Calculated density of states near the Fermi level, degree of spin polarisation near the Fermi level and maximum atomic spin moment are given for 7 crystals of space group R3m that contain selenium. The calculations were done with r2SCAN in VASP 6.6.1. A separate method, PBEsol, was used earlier to relax the structures. The mean atomic mass is not a result of the calculations. It follows from the formula.

| crystal | DOS within 0.2 eV of the Fermi level (states/eV per atom) | degree of spin polarisation (%) | max. spin moment of an atom (μB) | mean atomic mass (u) |
|---|---|---|---|---|
| Mn4PbTe4Se | 0.15 | 65.9 | 4.490 | 102 |
| CdCoSe2 | 0.20 | 27.0 | 2.415 | 82 |
| MnHgSeS | 0.23 | 6.5 | 3.038 | 92 |
| Co3Si2SeS | 0.27 | 92.2 | 0.388 | 49 |
| KTiSe2 | 0.32 | 97.8 | 0.864 | 61 |
| CrAgTeSe | 0.43 | 91.5 | 3.434 | 92 |
| CrCdSe2 | 0.50 | 100.0 | 3.735 | 81 |

The mean atomic mass and the maximum atomic spin moment tend to rise together. A higher mean atomic mass is mostly found with a larger maximum atomic spin moment. One exception is MnHgSeS compared with CrCdSe2: MnHgSeS has the higher mean atomic mass of the two (92 u against 81 u), yet its maximum atomic spin moment is smaller (3.038 μB against 3.735 μB). At the top of the range in maximum atomic spin moment stands Mn4PbTe4Se, with 4.490 μB. At the bottom stands Co3Si2SeS, with 0.388 μB.